### Band gap on the k-point mesh, formation energy and maximum atomic spin moment for crystals that contain vanadium

This page gathers band gap on the k-point mesh, formation energy and maximum atomic spin moment for 7 crystals that contain vanadium. None of these numbers are measured. They come from PBE+U calculations run in VASP 6.6.1. A gap below 0.1 eV counts as zero.

| crystal | gap on the k-point mesh (eV) | formation energy (eV/atom) | max. spin moment of an atom (μB) |
|---|---|---|---|
| K5VFe2O6 (I-42d) | 1.18 | -1.71 | 3.65 |
| V2NiCuO7 (C2) | 0.80 | -1.89 | 1.79 |
| V2CdNiO6 (P1) | 1.57 | -2.00 | 1.80 |
| VCdGeO5 (C2/c) | 1.33 | -2.09 | 1.03 |
| Sr3VZnO6 (Cc) | 1.83 | -2.77 | 1.00 |
| SrLaVO4 (Aem2) | 1.68 | -3.24 | 1.84 |
| La3VSnO8 (Cmcm) | 2.20 | -3.24 | 0.00 |

If you compare pairs of crystals, the one with the higher formation energy mostly has the smaller band gap on the k-point mesh. Compare K5VFe2O6 with V2NiCuO7: K5VFe2O6 has a higher formation energy (-1.71 eV/atom versus -1.89 eV/atom), and still its band gap on the k-point mesh of 1.18 eV is larger than the 0.80 eV of V2NiCuO7. A calculated crystal is not always one that can be made. Some of the crystals here exist only on paper, and calculations like these cannot settle the question.